Listed here are surface energy and mean nearest-neighbour distance for 17 films that contain antimony. The values were obtained from calculations with PET-OMat-S in UPET 0.3.1.

| crystal | crystal structure | film | surface energy (J/m²) | mean nearest-neighbour distance (Å) |
|---|---|---|---|---|
| InSb(11-20) | wurtzite | 7.0 Å | 0.3 | 2.8609 |
| SrZn2Sb2(11-20) | P-3m1 | 6.8 Å | 0.4 | 2.8009 |
| AlIn2SbP2(100) | Imm2 | 10.5 Å | 0.5 | 2.5254 |
| MnNiSb(110) | half-Heusler | 10.3 Å | 1.2 | 2.5051 |
| SrCu2Sb2(100) | P4/nmm | 4.5 Å | 0.5 | 2.6921 |
| In2Ni3Sb2(001) | C2/m | 5.0 Å | 0.5 | 2.5554 |
| In2SbP(11-20) | P3m1 | 4.4 Å | 0.3 | 2.5999 |
| Ga3In3Sb2As4(010) | Cm | 19.2 Å | 0.4 | 2.5768 |
| AlInSbAs(11-20) | R3m | 6.6 Å | 0.5 | 2.5673 |
| SnSb(100) | I-4m2 | 6.1 Å | 0.2 | 3.1254 |
| Al2Ga3Sb2As3(11-20) | R3m | 6.2 Å | 0.5 | 2.5173 |
| ScNiSb(110) | half-Heusler | 6.4 Å | 1.3 | 2.5600 |
| AlIn2Sb2As(100) | Imm2 | 4.4 Å | 0.3 | 2.5897 |
| PdSbTe(001) | P2_13 | 6.6 Å | 0.4 | 2.6583 |
| AlGa2SbAs2(010) | Cm | 8.4 Å | 0.5 | 2.5024 |
| Al2SbAs(11-20) | R3m | 8.5 Å | 0.5 | 2.5178 |
| InAlSb2(110) | I-42d | 9.0 Å | 0.4 | 2.7328 |

The mean nearest-neighbour distance is largest for SnSb(100) and smallest for AlGa2SbAs2(010), with values of 3.1254 Å and 2.5024 Å respectively. Where the surface energy is higher, the mean nearest-neighbour distance is usually smaller. An exception is seen for ScNiSb(110) and AlGa2SbAs2(010): ScNiSb(110) has the higher surface energy of the two (1.3 J/m² against 0.5 J/m²), yet its mean nearest-neighbour distance is larger (2.5600 Å against 2.5024 Å).